Computed minimum direct gap, electron affinity and ionisation energy: films that contain fluorine

We calculated the minimum direct gap, electron affinity and ionisation energy for 9 films that contain fluorine and collected the results in the table below. The method was LDA, and the program was Quantum ESPRESSO 7.5.

| crystal | crystal structure | film | minimum direct gap (eV) | electron affinity (eV) | ionisation energy (eV) |
|---|---|---|---|---|---|
| ZnHgF4(100) | Cmmm | 10.5 Å | 1.6 | 6.65 | 7.9 |
| NaF(001) | rock salt | 11.3 Å | 6.0 | 1.18 | 7.2 |
| CaHfO2F2(11-20) | R3m | 5.5 Å | 4.4 | 2.90 | 7.3 |
| RbF(001) | rock salt | 8.2 Å | 5.2 | 1.00 | 6.1 |
| NaYF4(11-20) | – | 8 Å, Y at the surface | 6.1 | 1.61 | 7.7 |
| PbClF(100) | P4/nmm | 6.0 Å | 3.3 | 3.22 | 6.3 |
| BaCuTeF(100) | P4/nmm | 6.5 Å | 1.1 | 2.45 | 3.2 |
| Na2YSbF8(11-20) | – | 8 Å, Sb at the surface | 4.7 | 2.07 | 6.8 |
| Cs2ZrF6(10-10) | P-3m1 | 10.7 Å | 6.8 | 0.82 | 7.6 |

Next we compared the minimum direct gap with the electron affinity. Crystals with a larger minimum direct gap mostly had a smaller electron affinity, though not in every case. The trend did not hold for every pair. NaYF4(11-20) had the larger minimum direct gap (6.1 eV against 5.2 eV), yet its electron affinity (1.61 eV) was larger than that of RbF(001) (1.00 eV). The electron affinity was largest for ZnHgF4(100) at 6.65 eV and smallest for Cs2ZrF6(10-10) at 0.82 eV.